Calculated density and mean nearest-neighbour distance of crystals of space group C2/m

This table holds calculated density and mean nearest-neighbour distance for 13 crystals of space group C2/m. I ran the calculations in the unnamed plane-wave code at the rVV10 level.

```json
[
  {"crystal": "CoH2O2", "density (g/cm³)": 3.8, "mean nearest-neighbour distance (Å)": 1.20},
  {"crystal": "PtMoS4", "density (g/cm³)": 6.0, "mean nearest-neighbour distance (Å)": 2.45},
  {"crystal": "AlB3P4", "density (g/cm³)": 2.2, "mean nearest-neighbour distance (Å)": 1.94},
  {"crystal": "ThTe2I2", "density (g/cm³)": 6.1, "mean nearest-neighbour distance (Å)": 3.03},
  {"crystal": "Hf2TiSe4S2", "density (g/cm³)": 6.1, "mean nearest-neighbour distance (Å)": 2.59},
  {"crystal": "AlSe", "density (g/cm³)": 3.3, "mean nearest-neighbour distance (Å)": 2.49},
  {"crystal": "GaSe", "density (g/cm³)": 4.8, "mean nearest-neighbour distance (Å)": 2.49},
  {"crystal": "InSe", "density (g/cm³)": 5.8, "mean nearest-neighbour distance (Å)": 2.73},
  {"crystal": "GaS", "density (g/cm³)": 3.8, "mean nearest-neighbour distance (Å)": 2.38},
  {"crystal": "Ge3As2P", "density (g/cm³)": 4.6, "mean nearest-neighbour distance (Å)": 2.45},
  {"crystal": "Bi4Te3S3", "density (g/cm³)": 6.8, "mean nearest-neighbour distance (Å)": 2.91},
  {"crystal": "ZrTiSe4", "density (g/cm³)": 5.2, "mean nearest-neighbour distance (Å)": 2.63},
  {"crystal": "BiAsTe3", "density (g/cm³)": 6.7, "mean nearest-neighbour distance (Å)": 2.97}
]
```

The density tends to grow with the mean nearest-neighbour distance, with some exceptions. I note ThTe2I2 and Bi4Te3S3 as one departure from the rule. The mean nearest-neighbour distance of ThTe2I2 (3.03 Å) is larger than that of Bi4Te3S3 (2.91 Å), and still its density, 6.1 g/cm³, is lower than 6.8 g/cm³. The density ranges from 2.2 g/cm³ for AlB3P4 to 6.8 g/cm³ for Bi4Te3S3. One element changes down its group in AlSe 3.3 g/cm³, GaSe 4.8 g/cm³, InSe 5.8 g/cm³, and each time the density goes up.